**Computed minimum direct gap, electron affinity and ionisation energy for films with (001) faces**

Calculated values of the minimum direct gap, electron affinity and ionisation energy are reported for 8 films with (001) faces. VASP 6.6.1 was used throughout, with vdW-DF-cx as the method. All calculations were performed on geometries previously relaxed with PBE.

```
crystal,crystal structure,film,minimum direct gap (eV),electron affinity (eV),ionisation energy (eV)
SiO2(001),P4_12_12,8.8 Å,3.58,4.653,8.20
AlPO4(001),P2_1,13.5 Å,4.49,3.418,7.90
YNbO4(001),P2/c,10.6 Å,3.50,3.865,7.29
HfO2(001),rutile,19.4 Å,3.42,2.350,5.77
PtSiS(001),P2_13,5.8 Å,1.14,4.777,5.67
Cs2CdF4(001),I4/mmm,14.9 Å,4.38,1.748,5.60
CsGaS2(001),C2/c,11.0 Å,2.56,2.719,5.28
Si3Ge(001),C2/m,"13.4 Å, H-capped",1.12,3.836,4.79
```

A larger minimum direct gap is generally accompanied by a higher ionisation energy, although the trend is not strict. A deviation is observed for Cs2CdF4(001) compared with YNbO4(001). Its minimum direct gap is larger (4.38 eV against 3.50 eV), but its ionisation energy (5.60 eV) is lower than that of YNbO4(001) (7.29 eV). When the crystals are grouped, the 4 that contain oxygen show a mean ionisation energy of 7.29 eV, while the remainder show 5.33 eV.